# Band gap, formation energy and lattice parameter a for crystals of space group Pm-3m that contain tellurium

This page gathers band gap, formation energy and lattice parameter a for 7 crystals of space group Pm-3m that contain tellurium. None of these numbers are measured. They come from PBEsol calculations run in the unnamed plane-wave code.

```
crystal   band gap (eV)  formation energy (eV/atom)   a (Å)
Lu3ZrTe4          0.000                     −0.9642  5.9119
Cd3PbTe4          0.000                     −0.2621  6.1119
Sr4TeS3           2.022                     −2.0103  6.1586
CdPb3Te4          0.000                     −0.3211  6.3398
Sr4Te3S           1.691                     −1.7915  6.4740
BaSr3Te4          1.525                     −1.7390  6.7028
Ba3SrTe4          1.484                     −1.7666  6.8689
```

The 4 crystals that contain strontium have a mean band gap of 1.680 eV. For the others the mean is 0.000 eV. On the whole, a higher formation energy goes with a smaller band gap in this table. Expect some exceptions. Compare BaSr3Te4 with Ba3SrTe4: BaSr3Te4 has a higher formation energy (−1.7390 eV/atom versus −1.7666 eV/atom), and still its band gap of 1.525 eV is larger than the 1.484 eV of Ba3SrTe4.